## Table: mean nearest-neighbour distance, lattice parameter c and density of crystals of space group Cm

Below: mean nearest-neighbour distance, lattice parameter c and density for 15 crystals of space group Cm, as calculated with HSE06 in the unnamed code. The column for mean atomic mass came from the chemical formula alone, not from any calculation.

```
crystal,mean nearest-neighbour distance (Å),c (Å),density (g/cm³),mean atomic mass (u)
In6Sb3PN2,2.428,7.256,5.857,92.77
Ga4SbAs3,2.486,7.081,5.321,78.18
ZnCdO2,2.029,5.449,6.249,52.45
AlIn2AsP2,2.450,5.822,4.423,65.58
Si2GeSn3N8,1.907,5.969,6.519,42.64
In6Sb3As2P,2.667,7.714,5.481,102.92
Si3GeC4,1.890,5.385,3.990,25.62
GeSiC2,1.904,5.448,4.689,31.18
SiGe3C4,1.927,5.512,5.332,36.75
In2BAsP2,2.207,5.655,5.002,62.89
In6Bi2Sb3P,2.757,7.959,6.048,125.26
Li3AlGa2O6,1.791,5.465,3.711,23.60
SiGe2Sn3N8,1.953,6.019,6.827,45.82
AlGaInSb3,2.688,6.287,5.153,96.13
Sr2MgCd3Bi2Sb2,3.013,8.286,6.309,119.83
```

Of the crystals in the table, Sr2MgCd3Bi2Sb2 had the largest lattice parameter c (8.286 Å) and Si3GeC4 the smallest lattice parameter c (5.385 Å). Crystals with a larger lattice parameter c mostly had a higher mean atomic mass as well. Si2GeSn3N8 and ZnCdO2 were one exception. Although Si2GeSn3N8 had the larger lattice parameter c (5.969 Å, against 5.449 Å for ZnCdO2), its mean atomic mass of 42.64 u was lower than the 52.45 u of ZnCdO2. The mean lattice parameter c was 7.431 Å among the 6 crystals that contain antimony and 5.636 Å among the rest.